Crystals that contain indium: effective electron mass and band gap

Calculations with PBE in VASP supplied the effective electron mass and band gap for the 9 crystals that contain indium listed here. Before these calculations, the structures were relaxed with a different method, r2SCAN.

| crystal | structure | electron mass (mₑ) | band gap (eV) |
|---|---|---|---|
| Sr2VInO6 | Fm-3m | 2.2 | 1.64 |
| LuInSi2O7 | C2 | 0.5 | 3.63 |
| Sr2TaInO6 | Fm-3m | 0.4 | 4.27 |
| Lu2Sc2Ga2InN7 | Imm2 | 0.3 | 1.02 |
| YScInN3 | I4mm | 0.3 | 0.66 |
| AlInO3 | P6_3/mmc | 0.3 | 2.38 |
| ScAlIn2N4 | Cm | 0.2 | 1.31 |
| ScIn3N4 | Pc | 0.2 | 0.87 |
| AlIn3N4 | Pc | 0.1 | 0.47 |

A larger band gap usually goes along with a larger effective electron mass, although the pattern is not strict. The trend fails for ScAlIn2N4 against YScInN3: ScAlIn2N4 leads in band gap (1.31 eV against 0.66 eV), but its effective electron mass is smaller (0.2 mₑ against 0.3 mₑ).

The largest band gap in the table belongs to Sr2TaInO6 (4.27 eV), the smallest to AlIn3N4 (0.47 eV). Separating out the 4 crystals that contain oxygen gives an average band gap of 2.98 eV for this group and 0.87 eV for all others.